Here are distance to the site's neighbours and change in volume per atom for 10 ruthenium-doped crystals. All values come from PBEsol calculations run in VASP.

```
crystal    crystal structure                      defect  mean distance to neighbours (Å)  change in volume (%)
HfCoBi          half-Heusler  Ru-doped, cell of 24 atoms                             2.71                 1.760
IrSb3                   Im-3  Ru-doped, cell of 32 atoms                             2.59                -0.040
FeSi                   P2_13  Ru-doped, cell of 32 atoms                             2.57                 1.442
FeNi3             Cu3Au type  Ru-doped, cell of 32 atoms                             2.49                 1.050
Co                       fcc  Ru-doped, cell of 27 atoms                             2.49                 1.150
In4Sb3As                P3m1  Ru-doped, cell of 32 atoms                             2.49                -1.617
IrS2                    Pa-3  Ru-doped, cell of 24 atoms                             2.32                -0.682
ZnS                   P6_3mc  Ru-doped, cell of 48 atoms                             2.30                -0.061
AlIn2SbP2               P3m1  Ru-doped, cell of 36 atoms                             2.26                -1.952
RbOs2O6                Fd-3m  Ru-doped, cell of 36 atoms                             1.92                -0.354
```

The distance to the site's neighbours runs from 1.92 Å for Ru-doped RbOs2O6 up to 2.71 Å for Ru-doped HfCoBi. Roughly speaking, change in volume per atom follows distance to the site's neighbours: a larger distance to the site's neighbours mostly goes with a larger change in volume per atom. Not every pair follows it. For Ru-doped In4Sb3As the distance to the site's neighbours is 2.49 Å and for Ru-doped ZnS it is 2.30 Å, but the change in volume per atom of Ru-doped In4Sb3As (-1.617 %) is smaller than that of Ru-doped ZnS (-0.061 %).